Density of states near the Fermi level and defect formation energy of point defects in crystals that contain copper: calculated values

Calculated values of the density of states near the Fermi level and defect formation energy are reported here for 12 point defects in crystals that contain copper. All calculations were carried out in GPAW at the PBE level.

| crystal | crystal structure | defect | DOS within 0.4 eV of the Fermi level (states/eV per atom) | defect formation energy (eV) |
|---|---|---|---|---|
| GaCu6Pt | P4/mmm | Cu vacancy (next to 8 Cu and 4 Ga), cell of 31 atoms | 0.345 | 0.58 |
| Hf2Al3Cu | R-3m | Al vacancy, cell of 23 atoms | 0.798 | 2.59 |
| LuAl8Cu4 | I4/mmm | Al vacancy (14-fold site), cell of 25 atoms | 0.272 | 0.76 |
| MnAl4Cu | I422 | Al-on-Cu antisite, cell of 24 atoms | 0.426 | 0.96 |
| Mg2Cu3Au | R-3m | Mg-on-Au antisite, −0.75% biaxial strain in the (0001) plane, cell of 24 atoms | 0.378 | 0.92 |
| Be4AlCu | Imm2 | Be-on-Al antisite, −4.5% biaxial strain in the (110) plane, cell of 36 atoms | 0.159 | -0.22 |
| LiCu2P2 | I4/mmm | Cu-on-P antisite, cell of 25 atoms | 0.266 | 1.21 |
| Al5Cu4Ag | C2/m | Cu vacancy (12-fold site), cell of 29 atoms | 0.224 | 0.63 |
| Cu3P | P-3c1 | Cu vacancy (next to 9 Cu and 3 P), cell of 23 atoms | 0.191 | -0.16 |
| CuAuSn2 | R3 | Cu vacancy (site 2 of 3), cell of 23 atoms | 0.384 | 0.36 |
| CuSnPF | P4/mmm | Sn-on-Cu antisite, cell of 32 atoms | 0.219 | 0.51 |
| ZrCuSiAs | P4/nmm | Cu vacancy, cell of 31 atoms | 0.202 | 0.01 |

Where the defect formation energy is higher, the density of states near the Fermi level is mostly higher too. This tendency is not followed by the Cu-on-P antisite in LiCu2P2 and the Cu vacancy in CuAuSn2. Although the Cu-on-P antisite in LiCu2P2 has the higher defect formation energy (1.21 eV, compared with 0.36 eV for the Cu vacancy in CuAuSn2), its density of states near the Fermi level of 0.266 states/eV per atom is lower than the 0.384 states/eV per atom of the Cu vacancy in CuAuSn2. The lowest defect formation energy was calculated for the Be-on-Al antisite in Be4AlCu and the highest for the Al vacancy in Hf2Al3Cu, with values of -0.22 eV and 2.59 eV respectively. Neutral defects are considered throughout, with energies referred to the pure elements as the source and sink of the exchanged atoms.